### Calculated volume per atom, maximum atomic spin moment and formation energy for crystals that contain oxygen

Below are calculated values of the volume per atom, maximum atomic spin moment and formation energy for 12 crystals that contain oxygen, obtained with PBE+U in VASP. Unlike the other columns, the mean atomic mass comes straight from the chemical formula and was not calculated.

| crystal | volume per atom (Å³) | max. spin moment of an atom (μB) | formation energy (eV/atom) | mean atomic mass (u) |
|---|---|---|---|---|
| Li3Co4BiO8 (C2/m) | 10.2 | 2.71 | −1.58 | 37 |
| Li4Ti5Mn3O16 (Cm) | 10.7 | 4.54 | −2.89 | 25 |
| Mn3Ni2O8 (Cmce) | 10.8 | 3.09 | −1.59 | 32 |
| Na3V3RhO8 (C2/m) | 11.6 | 1.84 | −2.15 | 30 |
| LiYVO4 (P4/nmm) | 11.9 | 0.98 | −2.94 | 30 |
| Ni2Cu2O3 (Fddd) | 12.7 | 1.74 | −0.82 | 42 |
| CaMn3NiO8 (R-3m) | 12.9 | 3.19 | −2.05 | 30 |
| K2MnB4O9 (C2) | 13.5 | 3.17 | −2.52 | 20 |
| BaY2FeO5 (P4/mbm) | 14.1 | 3.68 | −3.18 | 50 |
| RbNiBO3 (P2_12_12_1) | 14.3 | 1.78 | −2.11 | 34 |
| V3Fe2PbO8 (Ama2) | 15.4 | 3.73 | −1.92 | 43 |
| Rb2VW3O12 (Cm) | 15.5 | 0.98 | −2.34 | 54 |

Within this table, the mean atomic mass and the formation energy show no clear relation to each other. Taken as a group, the 4 crystals that contain nickel average −1.64 eV/atom in formation energy, against −2.44 eV/atom for all other entries. Across the table, the formation energy ranges from −3.18 eV/atom for BaY2FeO5 to −0.82 eV/atom for Ni2Cu2O3.